## Band gap, mean nearest-neighbour distance and density of crystals that contain sulfur

The table lists the band gap, mean nearest-neighbour distance and density of 13 crystals that contain sulfur, calculated with r2SCAN0 in VASP. Of the quantities in the table, the mean atomic mass alone is fixed by the formula and is not a calculated result.

```
crystal               band gap (eV)  mean nearest-neighbour distance (Å)  density (g/cm³)  mean atomic mass (u)
PbS (rock salt)                1.64                                2.978             7.52                 119.6
KScS2 (R-3m)                   3.79                                2.742             2.69                  37.0
ScInS2 (R-3m)                  1.59                                2.735             4.09                  56.0
NaScS2 (R-3m)                  3.71                                2.656             2.75                  33.0
Hg2SeS (P-4m2)                 0.86                                2.586             7.81                 128.1
InCdAsS (R3m)                  1.87                                2.557             5.22                  83.6
HgS (zinc blende)              1.25                                2.551             7.56                 116.3
ScRhS (half-Heusler)           1.21                                2.541             5.91                  60.0
InCdPS (R3m)                   2.55                                2.523             4.78                  72.6
ZnAg2GeSe2S2 (Fmm2)            2.04                                2.356             5.21                  72.0
AgGaS2 (P-4m2)                 2.86                                2.353             4.71                  60.4
Cu2S (Pn-3m)                   3.60                                2.137             4.40                  53.1
BeS (zinc blende)              5.03                                2.103             2.38                  20.5
```

- A higher density is, for most entries, accompanied by a smaller band gap.
- One exception concerns InCdPS and ScInS2. The density is higher for InCdPS (4.78 g/cm³) than for ScInS2 (4.09 g/cm³), whereas the band gap is larger for InCdPS (2.55 eV) than for ScInS2 (1.59 eV).
- BeS and Hg2SeS mark the two ends of the band gap range, at 5.03 eV and 0.86 eV respectively.